### Crystals of space group P2/m: density and mean nearest-neighbour distance

The table lists the density and mean nearest-neighbour distance of 11 crystals of space group P2/m, all calculated with PBEsol in VASP 6.6.1.

```
crystal,density (g/cm³),mean nearest-neighbour distance (Å)
Cd8SeS7,6.2,2.70
HfTi3Be4Si4,5.1,2.29
Cr2WMoN4,10.2,2.06
Li3Al5,2.0,2.78
CrRuB8,5.2,1.81
LiPdPt3,16.2,2.68
ZrTiN2,6.5,2.17
In2NiAg,8.5,2.66
In2NiCu,8.4,2.60
In2NiAu,10.4,2.66
TiTa2NbB4,9.6,2.26
```

The mean nearest-neighbour distance and the density appeared unrelated across the table.